**Band gaps for crystals that contain silicon**

The table below lists the band gaps of 10 crystals that contain silicon, calculated with DD-r2SCANH in VASP. Structural relaxation was carried out separately, with r2SCAN, prior to these calculations. Note that the mean atomic mass column comes from the chemical formula, not from the calculations.

| crystal | structure | band gap (eV) | mean atomic mass (u) |
|---|---|---|---|
| AlAgSiTe4 | I-4 | 2.1 | 96.19 |
| TiSi2GeO8 | Pm | 3.7 | 25.39 |
| TiSi3O8 | Cmmm | 4.4 | 21.68 |
| SiS2 | I-42d | 4.7 | 30.74 |
| Si3SnO8 | Cmmm | 7.0 | 27.58 |
| Si3GeO8 | Cmmm | 7.7 | 23.74 |
| Sc2Si2O7 | C2/m | 8.1 | 23.46 |
| Si2GeO6 | C2 | 9.2 | 24.98 |
| SiO2 | C2/m | 9.9 | 20.03 |
| SiO2 | C222_1 | 10.6 | 20.03 |

The band gap ranges from 2.1 eV for AlAgSiTe4 to 10.6 eV for SiO2 (C222_1). As a rule, though not without exceptions, a larger band gap goes together with a lower mean atomic mass in this table. Compare Si2GeO6 with TiSi3O8. The band gap is 9.2 eV for Si2GeO6 and 4.4 eV for TiSi3O8, so it is larger for Si2GeO6, yet the mean atomic mass of Si2GeO6, 24.98 u, is higher than the 21.68 u of TiSi3O8.